Volume per atom, formation energy and density for a set of crystals of space group P-3m1 that contain sulfur

This table collects calculated volume per atom, formation energy and density for 9 crystals of space group P-3m1 that contain sulfur. The calculations were carried out in VASP 6.6.1 with optPBE-vdW.

```
crystal	volume per atom (Å³)	formation energy (eV/atom)	density (g/cm³)
Bi4SeS	31.5	-0.186	8.33
Sb4SeS	28.9	-0.123	5.72
TiSn2Se4S2	25.3	-0.651	4.85
Zr2TiSe4S2	24.3	-1.377	4.64
Hf2TiSe4S2	24.1	-1.371	6.01
NbSn3S8	23.8	-0.623	4.11
As4SeS	22.6	-0.039	5.03
Nb3SnS8	22.0	-0.954	4.12
TiMo2Se4S2	20.8	-0.783	5.51
```

The formation energy is highest for As4SeS, at -0.039 eV/atom, and lowest for Zr2TiSe4S2, at -1.377 eV/atom. In this table there is no clear relationship between the formation energy and the density.